# Crystals of space group P6/mmm: density and volume per atom

Below are 7 crystals of space group P6/mmm with their density and volume per atom, all calculated with CHGNet 0.3.0 using the chgnet package.

| crystal | density (g/cm³) | volume per atom (Å³) |
|---|---|---|
| MnB2 | 5.6 | 7.5 |
| ZrB2 | 6.1 | 10.3 |
| LuRh3B2 | 10.6 | 13.1 |
| FeGe | 7.4 | 14.4 |
| SrScCu10 | 7.1 | 15.0 |
| HfMn6Sn6 | 9.0 | 17.4 |
| LaIr5 | 16.8 | 18.2 |

LaIr5 has the largest volume per atom in the table, 18.2 Å³. MnB2 has the smallest volume per atom, 7.5 Å³. Where the density is higher, the volume per atom tends to be larger as well. LuRh3B2 and SrScCu10 go against it. Although the density of LuRh3B2 (10.6 g/cm³) is higher than that of SrScCu10 (7.1 g/cm³), its volume per atom (13.1 Å³) is smaller than the 15.0 Å³ of SrScCu10. Recall: density = mean atomic mass / volume per atom, and with u and Å³ the factor 1.6605 converts the ratio to g/cm³. Averaged over the 3 crystals that contain boron, the volume per atom is 10.3 Å³, against 16.2 Å³ for the others.